# Computed change in volume per atom and distance to the site's neighbours for point defects in crystals that contain tellurium

The table below lists the change in volume per atom and distance to the site's neighbours of 15 point defects in crystals that contain tellurium, as calculated with PBE+D3(BJ) in VASP 6.6.1.

| crystal | crystal structure | defect | change in volume (%) | mean distance to neighbours (Å) |
|---|---|---|---|---|
| ZnSnTe2 | R3m | Cu-doped, cell of 28 atoms | -1.8 | 2.519 |
| WTe2 | Pmn2_1 | 6.25% Sb | -1.2 | 2.809 |
| GaIn3Te2Se2 | P3m1 | Cd-doped, cell of 32 atoms | -1.0 | 2.784 |
| NbMoTe2Se2 | P-6m2 | 25% V | -0.8 | 2.535 |
| W3MoTe2Se6 | P3m1 | Cl-doped, cell of 48 atoms | -0.7 | 2.501 |
| ZrHfTe2S2 | Pm | 12.5% As | -0.4 | 2.616 |
| PtTe | R-3m | Li-doped, cell of 28 atoms | -0.3 | 2.670 |
| WTeS | P-6m2 | Bi-doped, cell of 24 atoms | -0.1 | 2.877 |
| In2Sb2Te5Se | Cm | 20% Bi | 0.6 | 3.104 |
| BiSbTe2Se | R3m | Cl-doped, cell of 30 atoms | 0.7 | 2.977 |
| PtTeS | P3m1 | I-doped, cell of 27 atoms | 0.8 | 2.696 |
| GaInTeSe | R3m | I-doped, +1% biaxial strain in the (0001) plane, cell of 28 atoms | 1.1 | 2.925 |
| MoTeS | P3m1 | 25% I | 1.1 | 2.812 |
| ZrTeSe | P-6m2 | Sb-doped, cell of 24 atoms | 2.4 | 2.889 |
| GaSbTe3 | R3m | 25% Pb | 3.3 | 3.096 |

- Among all entries, the distance to the site's neighbours is largest for In2Sb2Te5Se with 20% Bi, with 3.104 Å, and smallest for Cl-doped W3MoTe2Se6, with 2.501 Å.
- The table shows a tendency for change in volume per atom and distance to the site's neighbours to increase together, though not without exceptions.
- ZrHfTe2S2 with 12.5% As and WTe2 with 6.25% Sb form an exception: the larger change in volume per atom belongs to ZrHfTe2S2 with 12.5% As (-0.4 %, compared with -1.2 %), whereas its distance to the site's neighbours (2.616 Å) is smaller than that of WTe2 with 6.25% Sb (2.809 Å).
- Another exception concerns Sb-doped ZrTeSe and In2Sb2Te5Se with 20% Bi. With a change in volume per atom of 2.4 %, Sb-doped ZrTeSe exceeds In2Sb2Te5Se with 20% Bi (0.6 %) in this respect, but its distance to the site's neighbours (2.889 Å) is smaller than that of In2Sb2Te5Se with 20% Bi (3.104 Å).
- For the 3 entries that contain antimony, the mean distance to the site's neighbours amounts to 3.059 Å, as against 2.719 Å for the remainder.